Calculated transverse speed of sound and bulk modulus of crystals that contain antimony

For 12 crystals that contain antimony I calculated the transverse speed of sound and bulk modulus with PBE+D3(BJ), using SIESTA, and the following table sets out the results.

```
crystal        structure  transverse speed of sound (km/s)  bulk modulus (GPa)
Ba2InSbO6         P4/mmm                             3.388                 119
Al4SbAs3           P-43m                             3.135                  68
Sr2InSbO6         P4/mmm                             3.075                 125
InBSbP               R3m                             2.960                  75
Ga4SbAsP2          P-42m                             2.953                  66
Al2SbAs            P-4m2                             2.901                  60
Al2SbAs             P3m1                             2.879                  62
Al4Sb3As           P-43m                             2.774                  58
AlSb         zinc blende                             2.685                  56
Ba2LaSbO6           C2/m                             2.245                 117
AlGa2In2Sb5         Imm2                             2.181                  46
Na6BiSb            P-6m2                             2.016                  21
```

At one end of the range in transverse speed of sound stands Ba2InSbO6 with 3.388 km/s, at the other Na6BiSb with 2.016 km/s. Where the bulk modulus is higher, the transverse speed of sound is mostly higher as well. I would point to Ba2LaSbO6 and Al2SbAs (P-4m2) as a case that goes against this. Although Ba2LaSbO6 has the higher bulk modulus (117 GPa, compared with 60 GPa), its transverse speed of sound (2.245 km/s) is lower than that of Al2SbAs (P-4m2) (2.901 km/s). With 119 GPa and 117 GPa, Ba2InSbO6 and Ba2LaSbO6 are almost equal in bulk modulus. Their transverse speed of sound, however, is 3.388 km/s and 2.245 km/s.